## Work function and density of states near the Fermi level of films that contain titanium

The table below lists the work function and density of states near the Fermi level of 11 films that contain titanium, as calculated with r2SCAN in GPAW 26.7.0. Relaxation of the crystal structures had been carried out beforehand with PBE.

| crystal | crystal structure | film | work function (eV) | DOS within 0.2 eV of the Fermi level (states/eV per atom) |
|---|---|---|---|---|
| TiCoSi(100) | Pnma | 9.2 Å | 4.91 | 0.7 |
| TiNb(0001) | – | 9 Å, Nb at the surface | 4.83 | 1.9 |
| TiPt(100) | Pmma | 11.6 Å | 4.26 | 1.0 |
| TiAl(110) | P4/mmm | 10.0 Å | 4.10 | 0.8 |
| TiH2(111) | fluorite | 23.0 Å | 4.07 | 0.6 |
| TiTa2W3(100) | P2/m | 5.6 Å | 3.84 | 1.2 |
| TiAg(0001) | – | 9 Å, Ag at the surface | 3.79 | 1.0 |
| HfTiSi2(010) | P2_1/m | 7.4 Å | 3.77 | 0.5 |
| ZrTiSi2(010) | P2_1/m | 7.4 Å | 3.75 | 0.5 |
| ZrTi2TaSi4(010) | – | 14 Å, Ta at the surface | 3.47 | 0.5 |
| ZrTiN2(110) | P4/mmm | 8.9 Å | 2.24 | 0.4 |

The highest density of states near the Fermi level in the table belongs to TiNb(0001) (1.9 states/eV per atom), the lowest to ZrTiN2(110) (0.4 states/eV per atom). The work function and the density of states near the Fermi level tend to increase together: where the work function is larger, the density of states near the Fermi level is mostly higher too. An exception is TiCoSi(100) compared with TiTa2W3(100): its work function is larger, 4.91 eV against 3.84 eV, yet its density of states near the Fermi level, 0.7 states/eV per atom, is lower than the 1.2 states/eV per atom of TiTa2W3(100). A further exception is TiH2(111), whose work function is larger than that of TiAg(0001) (4.07 eV against 3.79 eV), yet whose density of states near the Fermi level, at 0.6 states/eV per atom, is lower than the 1.0 states/eV per atom found for TiAg(0001). A mean density of states near the Fermi level of 0.5 states/eV per atom is found for the 3 entries that contain zirconium, compared with 1.0 states/eV per atom for the rest of the table. The work function hardly distinguishes TiTa2W3(100) (3.84 eV) from HfTiSi2(010) (3.77 eV), whereas the density of states near the Fermi level does, being 1.2 states/eV per atom for the former and 0.5 states/eV per atom for the latter.